Calculated volume per atom, lattice parameter b, lattice parameter c and band gap of crystals of space group Pnnm

For 6 crystals of space group Pnnm, the table gives the volume per atom, lattice parameter b, lattice parameter c and band gap. The calculations used LAK as implemented in VASP.

| crystal | volume per atom (Å³) | b (Å) | c (Å) | band gap (eV) |
|---|---|---|---|---|
| WSb2 | 23.85 | 7.1189 | 3.07 | 0.0 |
| RuSb2 | 22.61 | 6.8278 | 3.28 | 0.3 |
| ZnCl2 | 21.36 | 6.2146 | 3.57 | 4.1 |
| RuAs2 | 17.52 | 6.2920 | 3.04 | 0.7 |
| FeAs2 | 15.63 | 6.0812 | 2.90 | 0.7 |
| RuP2 | 14.96 | 5.9628 | 2.93 | 0.7 |

At 4.1 eV, the band gap of ZnCl2 is the largest in the set. The band gap of WSb2 is the smallest, at 0.0 eV. Where the band gap is larger, the lattice parameter b is usually smaller. For ZnCl2 and RuP2 the order is not as expected. ZnCl2 has a larger band gap (4.1 eV against 0.7 eV) and a larger lattice parameter b (6.2146 Å against 5.9628 Å).